Calculated values of the density of states near the Fermi level and volume per atom follow for 11 crystals of space group Cmmm that contain tungsten. The method is r2SCAN, and the program is GPAW. The mean atomic mass is not a calculated result. It follows from the formula.

```
crystal  DOS within 0.2 eV of the Fermi level (states/eV per atom)  volume per atom (Å³)  mean atomic mass (u)
TiAl6W                                                         0.2                  15.1                  49.2
NbW3                                                           0.4                  16.4                 161.1
AlW                                                            0.4                  15.2                 105.4
TaW4Mo3                                                        0.4                  16.1                 150.5
WSi                                                            0.5                  14.3                 106.0
WMo3                                                           0.5                  15.8                 117.9
Al2W                                                           0.6                  15.0                  79.3
W2SiGe                                                         0.6                  15.0                 117.1
NbW                                                            0.7                  16.8                 138.4
TaNb3W4                                                        0.7                  16.9                 149.4
TaW                                                            0.7                  16.9                 182.4
```

Crystals with a higher mean atomic mass mostly have a larger volume per atom as well. WSi and TiAl6W run against this tendency. WSi has the higher mean atomic mass, 106.0 u against 49.2 u, but its volume per atom, 14.3 Å³, is smaller than the 15.1 Å³ of TiAl6W.

Another counterexample: the mean atomic mass is higher for NbW3 (161.1 u) than for TaNb3W4 (149.4 u), whereas the volume per atom is smaller for NbW3 (16.4 Å³) than for TaNb3W4 (16.9 Å³). The 3 crystals that contain niobium have a mean volume per atom of 16.7 Å³. The others have a mean of 15.4 Å³.